Minimum optical phonon frequency, maximum zone-centre phonon frequency without LO shift, volume per atom and density of crystals that contain cadmium

The minimum optical phonon frequency, maximum zone-centre phonon frequency without LO shift, volume per atom and density shown here for 10 crystals that contain cadmium were obtained by calculation, with SevenNet-0+D3(BJ) as the method and SevenNet as the program.

| crystal | structure | min. optical phonon at Γ (cm⁻¹) | max. phonon at Γ, no LO shift (cm⁻¹) | volume per atom (Å³) | density (g/cm³) |
|---|---|---|---|---|---|
| MgCdSn2O6 | R3 | 115 | 602.1 | 12.315 | 6.339 |
| Al2CdS4 | spinel | 94 | 417.6 | 19.315 | 3.618 |
| ZnBe2Cd3O6 | P1 | 60 | 775.5 | 11.972 | 5.972 |
| Sc2Cd3SnO8 | Cm | 36 | 662.4 | 14.074 | 5.679 |
| KCdSb | P4/nmm | 34 | 130.7 | 31.209 | 4.847 |
| Zr2Cd2P3Cl3 | C2/m | 31 | 341.4 | 21.653 | 4.652 |
| HgCdTe2 | P-4m2 | 19 | 145.2 | 35.044 | 6.731 |
| CdHg2S3 | P3m1 | 18 | 280.6 | 25.793 | 6.543 |
| CdHg2Te3 | P3m1 | 16 | 147.0 | 35.091 | 7.070 |
| HfCd2SnO6 | C2/m | −47 | 733.4 | 12.615 | 8.135 |

The density spans from 3.618 g/cm³ for Al2CdS4 up to 8.135 g/cm³ for HfCd2SnO6. As a rule, though not a strict one, the crystals with a higher density are those with a lower minimum optical phonon frequency. One exception is MgCdSn2O6 compared with Zr2Cd2P3Cl3. Although the density of MgCdSn2O6 is higher, at 6.339 g/cm³ against 4.652 g/cm³, its minimum optical phonon frequency of 115 cm⁻¹ is higher than the 31 cm⁻¹ of Zr2Cd2P3Cl3. Likewise, when we compare ZnBe2Cd3O6 with KCdSb, ZnBe2Cd3O6 has the higher density of the two, at 5.972 g/cm³ versus 4.847 g/cm³, whereas its minimum optical phonon frequency, 60 cm⁻¹, is higher than that of KCdSb, which is 34 cm⁻¹.

Any negative frequency listed below represents an imaginary one. So wherever such a value appears, the structure is not stable in the form considered.